Here are 14 crystals that contain nitrogen with their elastic constant C12, mean nearest-neighbour distance and elastic constant C11. The values come from MACE-MPA-0 calculations run in MACE.

\begin{tabular}{lrrrr}
\hline
crystal & structure & C12 (GPa) & mean nearest-neighbour distance (Å) & C11 (GPa) \\
\hline
ZrW4N5 & I4/m & 387.2 & 2.1231 & 294.2 \\
TaCrWN3 & P-6 & 275.4 & 2.0286 & 228.9 \\
TaNb4CrN6 & P3m1 & 215.6 & 2.2001 & 553.6 \\
TaNb3N4 & P-6m2 & 214.2 & 2.2115 & 612.5 \\
Ta5Nb5N12 & P321 & 198.2 & 2.1359 & 517.3 \\
ScHf4N5 & I4/m & 170.6 & 2.2562 & 489.8 \\
Zr2SiN4 & spinel & 157.4 & 1.9306 & 379.7 \\
ZrV3N4 & Pm-3m & 145.7 & 2.1349 & 419.4 \\
Sc2InN3 & P-3m1 & 116.7 & 2.2774 & 375.3 \\
Sc4GaN5 & R-3m & 113.5 & 2.2184 & 403.9 \\
Y2ScInN4 & R-3m & 97.7 & 2.3653 & 329.3 \\
YScN2 & I4\_1/amd & 96.8 & 2.2984 & 362.4 \\
GaIn3As2N2 & P3m1 & 54.2 & 2.2914 & 118.3 \\
YMgNO & P4/mmm & 49.9 & 2.2616 & 284.8 \\
\hline
\end{tabular}

Going up in elastic constant C12, the mean nearest-neighbour distance mostly goes down: a higher elastic constant C12 tends to come with a smaller mean nearest-neighbour distance. It doesn't hold for TaNb4CrN6 and Zr2SiN4. With 215.6 GPa against 157.4 GPa, TaNb4CrN6 has the higher elastic constant C12 of the two, yet its mean nearest-neighbour distance (2.2001 Å) is larger than that of Zr2SiN4 (1.9306 Å). The largest mean nearest-neighbour distance here belongs to Y2ScInN4, at 2.3653 Å. The smallest mean nearest-neighbour distance belongs to Zr2SiN4, at 1.9306 Å.